For 9 crystals of space group Pc that contain sulfur, the band gap, lattice parameter b and lattice parameter a below were calculated with PBE in VASP 6.6.1. Calculations of this kind do not establish that all these crystals can be made, and some are known only on paper.

| crystal | band gap (eV) | b (Å) | a (Å) |
|---|---|---|---|
| ZrTiS4 | 0.6 | 6.275 | 6.006 |
| GaAgSeS | 0.5 | 8.352 | 6.880 |
| Zn3Cd3Te2Se2S2 | 0.6 | 8.544 | 5.993 |
| HfVS4 | 0.0 | 6.086 | 6.013 |
| HfSnS4 | 0.4 | 6.525 | 6.179 |
| ZrWS4 | 0.0 | 6.055 | 6.123 |
| HfWS4 | 0.0 | 6.049 | 6.083 |
| Ru2SnSeS2 | 0.0 | 6.094 | 6.223 |
| ZrSnS4 | 0.4 | 6.581 | 6.182 |

The largest lattice parameter b belongs to Zn3Cd3Te2Se2S2, at 8.544 Å, and the smallest lattice parameter b to HfWS4, at 6.049 Å. Where the lattice parameter b is larger, the band gap tends to be larger as well. Compare ZrSnS4 and ZrTiS4: ZrSnS4 has the larger lattice parameter b (6.581 Å, 6.275 Å), but the smaller band gap (0.4 eV, 0.6 eV). Averaged over the 3 crystals that contain selenium, the lattice parameter b is 7.663 Å, against 6.262 Å for the others.